The table holds calculated minimum direct gap and effective electron mass. It covers 17 crystals that contain indium. The method is PBE, and the program is GPAW. Mean atomic masses were not calculated by the method. They are taken from the formula.

```
crystal	minimum direct gap (eV)	electron mass (mₑ)	mean atomic mass (u)
Al2In2SbAs2P (Pmm2)	0.4	0.05	73
Al2InSbAs2 (I-4m2)	0.5	0.05	73
Al2InAs3 (I-4m2)	0.9	0.06	66
AlIn5P6 (P3m1)	0.8	0.07	66
Ga3In2P5 (Cm)	1.0	0.08	59
In2Se3 (Cc)	0.6	0.12	93
LiInS2 (R3m)	0.7	0.19	46
Y3Sc2In3N8 (Pm)	1.4	0.25	51
Sc2Al3In3N8 (Cmm2)	1.6	0.25	39
Na2In2GeS6 (Cc)	2.2	0.29	49
AlInCu2S4 (P-3m1)	1.3	0.34	50
Al2InAsP2 (Imm2)	1.3	0.35	51
Sr2NbInN4 (C2/m)	1.0	0.36	55
In2ICl (P4/mmm)	1.0	0.38	98
In2Ag4BrCl5 (P3m1)	1.5	0.40	77
ScInSe3 (R-3c)	1.1	0.45	79
In3BiO6 (R3)	2.3	0.88	65
```

The mean effective electron mass is 0.13 mₑ for the 4 crystals that contain arsenic. For the remaining crystals it is 0.31 mₑ. A larger effective electron mass tends to go with a larger minimum direct gap. ScInSe3 and Na2In2GeS6 run against this tendency. The effective electron mass of ScInSe3 is larger, at 0.45 mₑ against 0.29 mₑ. Yet its minimum direct gap is smaller, at 1.1 eV against 2.2 eV.